Crystals of three elements: calculated elastic constant C33, elastic constant C11 and mean nearest-neighbour distance

The table lists the elastic constant C33, elastic constant C11 and mean nearest-neighbour distance of 10 crystals of three elements, calculated with CHGNet 0.3.0+D3(BJ) in the chgnet package.

```
crystal	C33 (GPa)	C11 (GPa)	mean nearest-neighbour distance (Å)
Bi2Te2Se (R-3m)	51	43.22	3.05
Bi2Te2S (R-3m)	49	44.63	3.00
Mg2SeS (R3m)	71	48.61	2.46
Cd2SeS (R3m)	56	52.82	2.56
BiIO (P4/nmm)	39	65.22	2.68
Hg2SeS (R3m)	67	68.45	2.59
BiBrO (P4/nmm)	18	81.54	2.61
Al2SeS (P-3m1)	87	92.73	2.38
BiClO (P4/nmm)	37	94.33	2.58
Zn2SeS (R3m)	121	106.97	2.36
```

Of all entries, Zn2SeS has the highest elastic constant C33, 121 GPa, and BiBrO the lowest, 18 GPa. Where the elastic constant C33 is higher, the mean nearest-neighbour distance is usually smaller. Bi2Te2Se has a higher elastic constant C33 than BiBrO (51 GPa against 18 GPa), yet its mean nearest-neighbour distance is larger: 3.05 Å against 2.61 Å. Another counterexample is found in Bi2Te2S and BiClO. With 49 GPa, Bi2Te2S has a higher elastic constant C33 than BiClO with 37 GPa, while its mean nearest-neighbour distance (3.00 Å) is larger than that of BiClO (2.58 Å).